Band gap and electron affinity of sheets that contain tellurium

The band gap and electron affinity given here for 6 sheets that contain tellurium were obtained by calculation, using PBE as implemented in GPAW. Structural relaxation was done beforehand with PBE+D3(BJ), and the values here were calculated on those structures.

| crystal | form | band gap (eV) | electron affinity (eV) |
|---|---|---|---|
| BiSbTe3 | single layer | 0.9 | 4.00 |
| BiSbTeSe2 | 3 layers | 0.5 | 4.77 |
| CrSiTe3 | 2 layers | 0.4 | 4.49 |
| WMoTe4 | 3 layers | 0.8 | 3.83 |
| W2TeSe3 | 2 layers | 1.0 | 3.43 |
| Bi2Te2Se | 2 layers | 0.5 | 4.57 |

Crystals with a larger band gap mostly have a smaller electron affinity, though not in every case. BiSbTeSe2 and CrSiTe3 go against this tendency. The band gap of BiSbTeSe2 (0.5 eV) is larger than that of CrSiTe3 (0.4 eV), yet its electron affinity (4.77 eV) is larger than the electron affinity of CrSiTe3 (4.49 eV). Of all crystals in the table, W2TeSe3 has the largest band gap (1.0 eV) and CrSiTe3 the smallest (0.4 eV).